For 11 crystals that contain oxygen, the minimum direct gaps given here were obtained from calculations with G0W0@PBE, performed in VASP 6.6.1. The crystal structures used in these calculations had previously been relaxed with PBEsol. The mean atomic mass given in the table is not a result of the calculations. It follows directly from the chemical formula.

| crystal | structure | mean atomic mass (u) | minimum direct gap (eV) |
|---|---|---|---|
| AlBO3 | R-3c | 17.16 | 8.706 |
| KNO3 | R3m | 20.22 | 7.161 |
| TiO2 | P3_221 | 26.62 | 5.712 |
| AlGaO3 | R3m | 28.94 | 5.048 |
| Sr2HfTiO6 | Amm2 | 49.76 | 5.034 |
| Sr2ZrTiO6 | P4mm | 41.03 | 4.155 |
| SnO2 | P6_222 | 50.24 | 4.013 |
| ScInO3 | P6_3/mmc | 41.55 | 3.589 |
| BaTiPbO4 | I4mm | 65.20 | 3.581 |
| Hf2GeO6 | P-3m1 | 58.40 | 3.539 |
| ZrTiGe2O6 | Fm-3m | 38.03 | 1.823 |

The values of the minimum direct gap span the interval between 1.823 eV, found for ZrTiGe2O6, and 8.706 eV, found for AlBO3. A higher mean atomic mass is, for the most part, accompanied by a smaller minimum direct gap. A counterexample is provided by SnO2 and ZrTiGe2O6. With a mean atomic mass of 50.24 u, SnO2 exceeds the 38.03 u of ZrTiGe2O6 in this respect, yet its minimum direct gap is larger: 4.013 eV, as opposed to 1.823 eV for ZrTiGe2O6.